**Elastic constant C12 and longitudinal speed of sound across crystals of space group I-4**

We calculate the elastic constant C12 and longitudinal speed of sound of 14 crystals of space group I-4 with GFN1-xTB, using tblite, and collect the results below.

| crystal | C12 (GPa) | longitudinal speed of sound (km/s) |
|---|---|---|
| In5As4P | 45 | 3.8 |
| In5AsP4 | 49 | 4.4 |
| Ga4InAs4P | 43 | 4.5 |
| Ga5As4P | 38 | 4.6 |
| Al4GaAs5 | 46 | 5.0 |
| Si4Ge5Sn | 52 | 5.5 |
| Al4SbAsP2 | 57 | 5.7 |
| Al4GaP5 | 40 | 6.6 |
| Si4GePbN8 | 128 | 7.2 |
| ZrSi4GeN8 | 174 | 7.8 |
| Si4PbC5 | 105 | 8.1 |
| TiSi4GeN8 | 153 | 8.6 |
| Si4SnC5 | 113 | 9.2 |
| Si5CN8 | 198 | 10.9 |

Si5CN8 tops the table in elastic constant C12 with 198 GPa. Ga5As4P sits at the bottom with 38 GPa. In general, where the longitudinal speed of sound is higher, the elastic constant C12 is higher too. Compare Al4GaP5 and In5AsP4. The longitudinal speed of sound of Al4GaP5 is higher, 6.6 km/s against 4.4 km/s, yet its elastic constant C12 of 40 GPa is lower than the 49 GPa of In5AsP4.